For 6 crystals of space group P3_221, the lattice parameter a, band gap and density were calculated with PBEsol using GPAW, and the results are collected below.

```
crystal  a (Å)  band gap (eV)  density (g/cm³)
AlAsO4   5.049          3.956              3.3
AlNO4    4.412          5.519              3.0
AlBiO4   5.145          1.241              5.4
AlSbO4   5.209          2.822              3.8
AlPO4    4.979          5.603              2.6
HgS      4.110          1.022              8.4
```

The band gap ranges from 1.022 eV for HgS up to 5.603 eV for AlPO4. The crystal that comes first by density comes last by band gap, and so on down the whole table. The series AlNO4 5.519 eV, AlPO4 5.603 eV, AlAsO4 3.956 eV, AlSbO4 2.822 eV, AlBiO4 1.241 eV shows no steady trend in the band gap down the group.